The Debye temperature, elastic constant C12 and minimum optical phonon frequency of 12 crystals of space group Fm-3m were computed in SevenNet 0.13.0 at the SevenNet-l3i5 level and are listed here.

```
crystal	elastic Debye temperature (K)	C12 (GPa)	min. optical phonon at Γ (cm⁻¹)
Fe7Ni	324.39	149	100.5
BaSrZr2O6	532.38	76	-136.3
NaHf2BiO6	418.10	86	-266.8
La2TiZnO6	415.45	130	-245.1
Ba2ScTiO6	496.51	93	108.5
NbW3	280.78	264	138.1
K2NbBiO6	524.33	47	46.9
Sr2GePbO6	438.00	74	-179.9
K2NbSbO6	653.11	71	130.6
Ca2TiMnO6	692.09	107	-201.9
TaRuPb2O6	375.01	104	-91.2
NaNb2BiO6	409.88	86	-144.2
```

At 138.1 cm⁻¹, the minimum optical phonon frequency of NbW3 is the highest in the set, and at -266.8 cm⁻¹, that of NaHf2BiO6 is the lowest. The Debye temperature and the minimum optical phonon frequency vary here without an evident connection. Split by whether they contain niobium, the crystals differ in mean minimum optical phonon frequency: 42.9 cm⁻¹ for those 4, -114.0 cm⁻¹ for the others. BaSrZr2O6 and K2NbBiO6 match closely in Debye temperature (532.38 K, 524.33 K) yet not in minimum optical phonon frequency (-136.3 cm⁻¹, 46.9 cm⁻¹). Negative values in the phonon table denote imaginary frequencies. They show that the structure is not stable in this form. Not all of these crystals are necessarily makeable, and calculations like these cannot tell. Some exist only on paper.